# Calculated maximum atomic spin moment and density of states near the Fermi level in point defects in crystals that contain copper

Each row holds one of 11 point defects in crystals that contain copper. The columns give maximum atomic spin moment and density of states near the Fermi level. The values come from calculations with r2SCAN in the unnamed plane-wave code. Before these calculations, all structures were relaxed with PBE.

```
crystal      crystal structure                               defect  max. spin moment of an atom (μB)  DOS within 0.4 eV of the Fermi level (states/eV per atom)
Be3CuO4                   Amm2            N-doped, cell of 32 atoms                               0.7                                                        0.2
Zr2Co6Cu6P7                 Pm                              14.3% C                               1.2                                                        0.4
Al2CoCu                 P4/mmm  Cu-on-Al antisite, cell of 32 atoms                               0.8                                                        0.3
Al7Co4Cu3                 P3m1                             16.7% Cd                               1.6                                                        0.4
GaInCuO4                   R3m         Ga vacancy, cell of 27 atoms                               0.8                                                        0.2
Cu4SiGeO8                  I-4                              12.5% N                               0.6                                                        0.3
In2CuO4                 spinel         Cu vacancy, cell of 27 atoms                               0.9                                                        0.4
Cu2As2O7                    C2                             16.7% Ag                               0.7                                                        0.0
FeCu2GeS4                I-42m  Fe-on-Ge antisite, cell of 32 atoms                               3.5                                                        0.3
FeCuSeO                   P3m1                               25% Cl                               3.5                                                        0.5
Co2Cu                   I4/mmm         Cu vacancy, cell of 26 atoms                               1.9                                                        0.8
```

The table shows a tendency. As the maximum atomic spin moment grows, the density of states near the Fermi level mostly grows as well. One exception is the Fe-on-Ge antisite in FeCu2GeS4. Its maximum atomic spin moment of 3.5 μB exceeds the 1.2 μB of Zr2Co6Cu6P7 with 14.3% C. Its density of states near the Fermi level, 0.3 states/eV per atom, is nevertheless lower than the 0.4 states/eV per atom of Zr2Co6Cu6P7 with 14.3% C.